Comparing volume per atom, density, band gap and formation energy across crystals of four elements

We calculated volume per atom, density, band gap and formation energy for 9 crystals of four elements. The method was PBEsol and the program was GPAW. The results are collected in the table below.

```json
[
  {"crystal": "Al3Ga3Sb2As4 (P3m1)", "volume per atom (Å³)": 24.918, "density (g/cm³)": 4.628, "band gap (eV)": 0.0, "formation energy (eV/atom)": -0.26},
  {"crystal": "ZrHf2TiN4 (Cmmm)", "volume per atom (Å³)": 11.030, "density (g/cm³)": 10.390, "band gap (eV)": 0.0, "formation energy (eV/atom)": -1.89},
  {"crystal": "RbLaHf2S6 (P4/mmm)", "volume per atom (Å³)": 23.768, "density (g/cm³)": 5.406, "band gap (eV)": 0.3, "formation energy (eV/atom)": -1.65},
  {"crystal": "Al4Cu4Se7S (Imm2)", "volume per atom (Å³)": 20.955, "density (g/cm³)": 4.690, "band gap (eV)": 0.7, "formation energy (eV/atom)": -0.62},
  {"crystal": "CsPbBrCl2 (P4/mmm)", "volume per atom (Å³)": 37.118, "density (g/cm³)": 4.392, "band gap (eV)": 1.4, "formation energy (eV/atom)": -1.50},
  {"crystal": "CaZnTeSe (P3m1)", "volume per atom (Å³)": 31.475, "density (g/cm³)": 4.115, "band gap (eV)": 1.4, "formation energy (eV/atom)": -1.01},
  {"crystal": "HfTiGe2O8 (P-1)", "volume per atom (Å³)": 10.451, "density (g/cm³)": 6.615, "band gap (eV)": 1.7, "formation energy (eV/atom)": -2.47},
  {"crystal": "BaBiBrO2 (I4mm)", "volume per atom (Å³)": 22.140, "density (g/cm³)": 6.873, "band gap (eV)": 1.8, "formation energy (eV/atom)": -1.93},
  {"crystal": "KNa2AlF6 (Fm-3m)", "volume per atom (Å³)": 15.100, "density (g/cm³)": 2.486, "band gap (eV)": 5.3, "formation energy (eV/atom)": -2.97}
]
```

Sorting the rows by band gap reveals a pattern. Crystals whose band gap is larger tend to have a formation energy that is lower, though not in every case. The tendency does not hold everywhere. Take CaZnTeSe and ZrHf2TiN4. The band gap of CaZnTeSe is 1.4 eV and that of ZrHf2TiN4 is 0.0 eV, so CaZnTeSe has the larger band gap. Even so, the formation energy of CaZnTeSe is higher than that of ZrHf2TiN4, −1.01 eV/atom compared with −1.89 eV/atom.